For 16 crystals of space group Cmcm, the density, volume per atom and minimum direct gap were calculated with r2SCAN, using the unnamed code. The results are given in the table below. No calculation was needed for the mean atomic mass, since it follows from the formula.

\begin{tabular}{lrrrr}
\hline
crystal & density (g/cm³) & volume per atom (Å³) & minimum direct gap (eV) & mean atomic mass (u) \\
\hline
InBr & 4.969 & 32.54 & 1.64 & 97 \\
BiPSe4 & 4.938 & 31.15 & 0.60 & 93 \\
Hf3N2O3 & 9.099 & 13.95 & 3.88 & 76 \\
SrBiClO2 & 6.030 & 20.05 & 3.99 & 73 \\
Ba2SrO3 & 5.876 & 19.32 & 3.12 & 68 \\
BaZnSO & 5.331 & 19.53 & 2.97 & 63 \\
BiPS4 & 3.878 & 26.28 & 1.68 & 61 \\
BiPO4 & 6.263 & 13.43 & 4.65 & 51 \\
NaY2CuS4 & 3.771 & 21.61 & 1.24 & 49 \\
Cu2O & 6.060 & 13.07 & 1.21 & 48 \\
LiTaO3 & 5.606 & 13.97 & 4.38 & 47 \\
Zr3N2O3 & 5.064 & 14.33 & 3.39 & 44 \\
CaCo2O4 & 5.584 & 9.43 & 0.96 & 32 \\
AgC2N3 & 3.358 & 14.33 & 3.60 & 29 \\
Al2SiO5 & 3.657 & 9.20 & 6.58 & 20 \\
LiH2ClO & 1.813 & 11.06 & 6.17 & 12 \\
\hline
\end{tabular}

In most cases, a higher mean atomic mass goes together with a larger volume per atom. Compare Hf3N2O3 and NaY2CuS4: the mean atomic mass is higher for Hf3N2O3 (76 u as opposed to 49 u), yet the volume per atom of Hf3N2O3 is smaller, at 13.95 Å³ against 21.61 Å³. At the upper end of the volume per atom values is InBr, with 32.54 Å³. At the lower end is Al2SiO5, with 9.20 Å³.